# Crystals that contain titanium: mean nearest-neighbour distance and formation energy

Calculation setup: PET-OMat-S, code UPET 0.3.1. The table gives mean nearest-neighbour distance and formation energy for 8 crystals that contain titanium.

| crystal | structure | mean nearest-neighbour distance (Å) | formation energy (eV/atom) |
|---|---|---|---|
| TiWN2 | R-3m | 2.1376 | -0.8475 |
| ZrTiS4 | P4/nbm | 2.3929 | -1.1821 |
| TiPdGe | P-62m | 2.5810 | -0.6723 |
| TiW2MoSi8 | Cmmm | 2.6237 | -0.3989 |
| TiAl2Ni | Pmc2_1 | 2.6488 | -0.3476 |
| TiMo3 | Fm-3m | 2.7319 | -0.1103 |
| TiW | CsCl type | 2.7524 | 0.0940 |
| Ti3Sn2Sb2 | C2/m | 2.8052 | -0.2197 |

There is a positive tendency between mean nearest-neighbour distance and formation energy. Where the mean nearest-neighbour distance is larger, the formation energy is mostly higher too. The tendency breaks for ZrTiS4 and TiWN2. Although the mean nearest-neighbour distance of ZrTiS4 (2.3929 Å) is larger than that of TiWN2 (2.1376 Å), the formation energy of ZrTiS4 (-1.1821 eV/atom) is lower than that of TiWN2 (-0.8475 eV/atom). The mean nearest-neighbour distance of Ti3Sn2Sb2 is the largest in the set (2.8052 Å), and that of TiWN2 is the smallest (2.1376 Å).